Results for crystals of space group I4_1/a: calculated volume per atom and density

The table below lists the volume per atom and density of 18 crystals of space group I4_1/a, calculated with PET-OMAD-S in UPET. It should be added that the mean atomic mass follows from the formula alone and is not an outcome of the calculations.

| crystal | volume per atom (Å³) | density (g/cm³) | mean atomic mass (u) |
|---|---|---|---|
| ZrTiO4 | 10.591 | 5.31 | 34 |
| LuVO4 | 11.312 | 7.09 | 48 |
| NiCu2O4 | 9.484 | 6.25 | 36 |
| MoPbO4 | 14.729 | 6.90 | 61 |
| VInO4 | 10.914 | 5.83 | 38 |
| SbAsO4 | 12.225 | 5.90 | 43 |
| BiSbO4 | 13.502 | 8.09 | 66 |
| AgReO4 | 13.516 | 7.33 | 60 |
| TaBiO4 | 13.184 | 9.53 | 76 |
| YVO4 | 11.599 | 4.86 | 34 |
| YNbO4 | 12.145 | 5.60 | 41 |
| KIO4 | 17.602 | 3.62 | 38 |
| ZrHfS4 | 20.210 | 5.45 | 66 |
| HfSnO4 | 11.217 | 8.91 | 60 |
| NaAlH4 | 10.991 | 1.36 | 9 |
| NaIO4 | 14.447 | 4.10 | 36 |
| K2Si2O5 | 16.424 | 2.41 | 24 |
| HfTiO4 | 10.433 | 7.70 | 48 |

Of all entries, TaBiO4 has the highest density and NaAlH4 the lowest density, at 9.53 g/cm³ and 1.36 g/cm³ respectively. In the majority of cases, the crystals of higher mean atomic mass are also those of higher density. ZrHfS4 and LuVO4 go against this tendency. ZrHfS4 has the higher mean atomic mass of the two (66 u against 48 u). Yet its density is lower: 5.45 g/cm³ against 7.09 g/cm³. Of the two, ZrHfS4 is less dense even though its atoms are heavier. The reason is the volume per atom, 20.210 Å³ for ZrHfS4 and 11.312 Å³ for LuVO4. A further exception concerns MoPbO4 and HfTiO4: MoPbO4 has the higher mean atomic mass (61 u against 48 u), yet its density is lower than that of HfTiO4 (6.90 g/cm³ against 7.70 g/cm³). Since the volume per atom of MoPbO4, 14.729 Å³, exceeds that of HfTiO4, 10.433 Å³, the density of MoPbO4 is lower despite its heavier atoms.